# Computed volume per atom, shear modulus, formation energy and longitudinal speed of sound for crystals that contain indium

We calculated the volume per atom, shear modulus, formation energy and longitudinal speed of sound of 8 crystals that contain indium. The method was WC. The calculations ran in SIESTA.

| crystal | structure | volume per atom (Å³) | shear modulus (GPa) | formation energy (eV/atom) | longitudinal speed of sound (km/s) |
|---|---|---|---|---|---|
| GaInHgTe4 | I-4 | 32.8 | 16.42 | −0.2724 | 2.9 |
| In2HgTe4 | I-42m | 34.4 | 15.40 | −0.2723 | 2.9 |
| InAgSeS | R3m | 20.8 | 25.29 | −0.3896 | 4.1 |
| In6SbAs2P3 | P31m | 28.1 | 26.41 | −0.1475 | 4.2 |
| CuInS2 | P-4m2 | 21.1 | 25.97 | −0.5225 | 4.8 |
| AlIn3P4 | P-43m | 24.5 | 34.55 | −0.2925 | 5.3 |
| AlInS3 | R3c | 19.6 | 39.40 | −0.8938 | 5.9 |
| Al2InF9 | P-3m1 | 13.9 | 51.01 | −3.1731 | 7.1 |

The highest shear modulus in the table belongs to Al2InF9, at 51.01 GPa. The lowest belongs to In2HgTe4, at 15.40 GPa. As a rule, a higher longitudinal speed of sound goes with a higher shear modulus in this table. An exception is CuInS2. Its longitudinal speed of sound of 4.8 km/s is higher than the 4.2 km/s of In6SbAs2P3. Its shear modulus of 25.97 GPa is lower than the 26.41 GPa of In6SbAs2P3. 3 crystals in the table contain aluminium. Their mean shear modulus is 41.65 GPa. The mean for the others is 21.90 GPa.